## Volume per atom, maximum atomic spin moment and degree of spin polarisation near the Fermi level of crystals of space group Pm-3

This table covers 6 crystals of space group Pm-3. Their volume per atom, maximum atomic spin moment and degree of spin polarisation near the Fermi level were calculated in GPAW 26.7.0 at the PBE level.

```
crystal  volume per atom (Å³)  max. spin moment of an atom (μB)  degree of spin polarisation (%)
Ti6GaPb                 17.50                             0.053                             8.66
Mn6AlSi                 11.30                             0.489                            33.36
Mn6AlIn                 12.50                             0.655                            35.06
V6GaPb                  14.90                             0.230                            26.78
V6AlIn                  14.69                             0.305                            16.55
V6GaSi                  13.43                             0.178                            11.45
```

Broadly, a larger maximum atomic spin moment goes with a smaller volume per atom in this set. Despite a maximum atomic spin moment of 0.655 μB, larger than the 0.489 μB of Mn6AlSi, Mn6AlIn has a volume per atom of 12.50 Å³, which is larger than the 11.30 Å³ of Mn6AlSi. Of all entries, Ti6GaPb has the largest volume per atom, at 17.50 Å³, and Mn6AlSi the smallest, at 11.30 Å³.